## Overview of the calculated entropy at 298 K, linear thermal expansion coefficient at 300 K and transverse speed of sound of crystals that contain arsenic

For 9 crystals that contain arsenic, the entropy at 298 K, linear thermal expansion coefficient at 300 K and transverse speed of sound were calculated with PBEsol. The calculations were performed with VASP, and the results are collected in the table.

| crystal | entropy at 298 K (J/(K·mol of atoms)) | linear thermal expansion at 300 K (×10⁻⁶/K) | transverse speed of sound (km/s) |
|---|---|---|---|
| K3As (P6_3/mmc) | 49 | 35.16 | 1.775 |
| In4SbAs3 (I-42m) | 41 | 4.79 | 2.093 |
| In4As3P (P-43m) | 37 | 5.02 | 2.253 |
| Na4MgZn3As4 (I-42m) | 36 | 22.16 | 2.409 |
| AlIn3As4 (P-4m2) | 36 | 4.85 | 2.345 |
| In2AsP (P3m1) | 36 | 4.51 | 2.337 |
| Na2MgZnAs2 (P-4m2) | 35 | 22.35 | 2.500 |
| PdPtAs4 (P2_1/c) | 30 | 7.86 | 2.856 |
| Al4AsN3 (P-43m) | 16 | 4.41 | 4.381 |

In general, a higher entropy at 298 K is accompanied by a lower transverse speed of sound. The transverse speed of sound ranges from 1.775 km/s for K3As to 4.381 km/s for Al4AsN3.